The table lists the minimum direct gaps of 10 crystals that contain molybdenum, calculated at the vdW-DF-cx level with Quantum ESPRESSO. Prior to these calculations, all structures had been relaxed using PBE+D3(BJ). Values of the mean atomic mass follow from the formula of each crystal and are not calculation results.

| crystal | structure | minimum direct gap (eV) | mean atomic mass (u) |
|---|---|---|---|
| WMoTe4 | P-6m2 | 1.0 | 131.7 |
| Mo4Te2Se3S3 | Pm | 1.0 | 81.0 |
| W2Mo2Se5S3 | P3m1 | 1.3 | 87.6 |
| WMoSe4 | P-6m2 | 1.3 | 99.3 |
| Mo4SeS7 | Cm | 1.4 | 57.3 |
| MoTeS | R3m | 1.5 | 85.2 |
| MoSeS | P-3m1 | 1.6 | 69.0 |
| MoSeS | R3m | 1.7 | 69.0 |
| MoS2 | P6_3/mmc | 1.7 | 53.4 |
| ZrMo2O8 | P-3m1 | 3.2 | 37.4 |

For the 3 entries that contain tellurium, the mean minimum direct gap amounts to 1.2 eV, as against 1.7 eV for the rest. The data indicate an inverse tendency: where the mean atomic mass is higher, the minimum direct gap is mostly smaller. One departure from the trend concerns W2Mo2Se5S3 and Mo4Te2Se3S3: the mean atomic mass of W2Mo2Se5S3 is higher (87.6 u versus 81.0 u), yet its minimum direct gap (1.3 eV) is larger than that of Mo4Te2Se3S3 (1.0 eV).